**Calculated mean nearest-neighbour distance, minimum optical phonon frequency and maximum zone-centre phonon frequency without LO shift of crystals that contain barium**

The table below lists the mean nearest-neighbour distance, minimum optical phonon frequency and maximum zone-centre phonon frequency without LO shift of 11 crystals that contain barium, as calculated with SevenNet-0 in SevenNet 0.13.0. The column of mean atomic masses was derived from the formulas, not from the calculations.

| crystal | structure | mean nearest-neighbour distance (Å) | min. optical phonon at Γ (cm⁻¹) | max. phonon at Γ, no LO shift (cm⁻¹) | mean atomic mass (u) |
|---|---|---|---|---|---|
| BaGe2 | CdI2 type | 2.88 | 60 | 151.81 | 94.20 |
| BaMnIrAs2 | I-4m2 | 2.66 | 55 | 207.30 | 106.87 |
| BaO | P6_3/mmc | 2.64 | 83 | 244.86 | 76.66 |
| Ba3Zr2HfO9 | P4/mmm | 2.29 | 62 | 718.11 | 61.13 |
| BaY2CuO5 | Immm | 2.25 | -58 | 706.33 | 50.96 |
| BaHf2SnO6 | I-42m | 2.23 | -122 | 778.14 | 70.90 |
| BaSrHfTiO6 | Pmmm | 2.18 | -273 | 757.83 | 54.73 |
| Ba2NbBiO6 | Amm2 | 2.16 | 45 | 739.09 | 67.25 |
| Ba2TeO5 | C2/c | 2.13 | 36 | 665.39 | 60.28 |
| K2BaGeO4 | I-4 | 2.13 | 56 | 680.64 | 44.02 |
| Cs2BaV4O12 | P4/mmm | 1.94 | 19 | 955.65 | 42.05 |

The largest mean nearest-neighbour distance in the table is found for BaGe2, at 2.88 Å, and the smallest mean nearest-neighbour distance for Cs2BaV4O12, at 1.94 Å. Crystals with a larger mean nearest-neighbour distance are generally found to have a higher mean atomic mass as well, although the trend is not followed in every case. An exception to this is found in BaY2CuO5 and Ba2NbBiO6. The mean nearest-neighbour distance of BaY2CuO5 is larger (2.25 Å against 2.16 Å), yet its mean atomic mass is lower, at 50.96 u compared with 67.25 u. Imaginary phonon frequencies are listed in the table as negative numbers. Where one appears, the structure cannot be regarded as stable in the form considered. The calculations do not decide whether all the crystals can be made, and some of them have not been made at all.